## Density of states near the Fermi level and formation energy of crystals of space group R3m

This table holds 10 crystals of space group R3m. For each one it gives the density of states near the Fermi level and formation energy, as calculated with PBE+D3(BJ) in VASP 6.6.1.

\begin{tabular}{lrr}
\hline
crystal & DOS within 0.2 eV of the Fermi level (states/eV per atom) & formation energy (eV/atom) \\
\hline
HgSiSeC & 0.350 & 0.688 \\
GeSnSbP & 0.273 & 0.237 \\
GaSbAsN & 0.413 & 0.182 \\
MgSiSb2 & 0.331 & 0.151 \\
AlCuAsBr & 0.427 & -0.066 \\
GaInTeSe2 & 0.264 & -0.343 \\
TiGePTe2 & 0.443 & -0.359 \\
VSbN2Cl2 & 0.403 & -0.405 \\
NbMoS4 & 0.415 & -1.076 \\
TiSeS & 0.303 & -1.131 \\
\hline
\end{tabular}

For these crystals, the formation energy and the density of states near the Fermi level do not seem to be related.